Computed ionisation energy, band gap and electron affinity for sheets that contain selenium

Below, 11 sheets that contain selenium are listed together with their ionisation energy, band gap and electron affinity. All values were computed in GPAW with PBEsol. All values refer to crystal structures that had been relaxed with PBE+D3(BJ) in an earlier step.

| crystal | form | ionisation energy (eV) | band gap (eV) | electron affinity (eV) |
|---|---|---|---|---|
| Hf3Se2S4 | 2 layers | 5.9 | 0.662 | 5.2 |
| HfSeS | parallel, S over S | 5.7 | 0.496 | 5.2 |
| BiSbTeSe2 | single layer | 5.6 | 0.852 | 4.8 |
| Hf2Se3S | 3 layers | 5.6 | 0.290 | 5.3 |
| Sc2CdSe4 | parallel, Se over a deeper Se | 5.5 | 1.212 | 4.3 |
| InSe | turned 180°, Se over In | 5.5 | 1.047 | 4.5 |
| Zr2HfSe6 | 2 layers | 5.5 | 0.238 | 5.3 |
| ZrHf2Se6 | 3 layers | 5.4 | 0.159 | 5.3 |
| PtSnSe4 | 2 layers | 5.3 | 0.609 | 4.7 |
| PtSe2 | 2 layers | 4.8 | 0.176 | 4.7 |
| MoSeS | 2 layers | 4.6 | 0.843 | 3.8 |

Band gap and electron affinity are negatively correlated in this set: crystals whose band gap is larger mostly have a smaller electron affinity. Hf3Se2S4 and PtSe2 run counter to this tendency. With 0.662 eV, Hf3Se2S4 has a larger band gap than PtSe2 with 0.176 eV, but a larger electron affinity: 5.2 eV compared with 4.7 eV.

For BiSbTeSe2 and MoSeS, the band gap is almost the same (0.852 eV versus 0.843 eV), whereas the electron affinity differs clearly (4.8 eV versus 3.8 eV). Sc2CdSe4 and ZrHf2Se6 mark the two ends of the band gap range, at 1.212 eV and 0.159 eV respectively.